Calculated values of elastic constant C11, maximum zone-centre phonon frequency without LO shift and volume per atom are given for 8 crystals of space group I-4. The calculations used PET-OMat-S in UPET.

| crystal | C11 (GPa) | max. phonon at Γ, no LO shift (cm⁻¹) | volume per atom (Å³) |
|---|---|---|---|
| GaCuHg2Te4 | 54.52 | 188.01 | 32.23 |
| GaCuHg2Se4 | 66.33 | 221.81 | 26.36 |
| In2HgS4 | 38.04 | 301.77 | 27.15 |
| GaCuHg2S4 | 80.44 | 316.12 | 22.67 |
| CdCuAgSiSe4 | 72.03 | 383.32 | 24.66 |
| AlCuSiSe4 | 63.35 | 400.78 | 23.26 |
| Hf2VAlO8 | 379.91 | 794.72 | 10.46 |
| ZnSi2GeN4 | 250.55 | 860.29 | 11.53 |

Where the volume per atom is larger, the elastic constant C11 is mostly lower. For GaCuHg2Te4 and In2HgS4 the order is different: GaCuHg2Te4 has the larger volume per atom (32.23 Å³ versus 27.15 Å³), while its elastic constant C11 (54.52 GPa) is higher than that of In2HgS4 (38.04 GPa).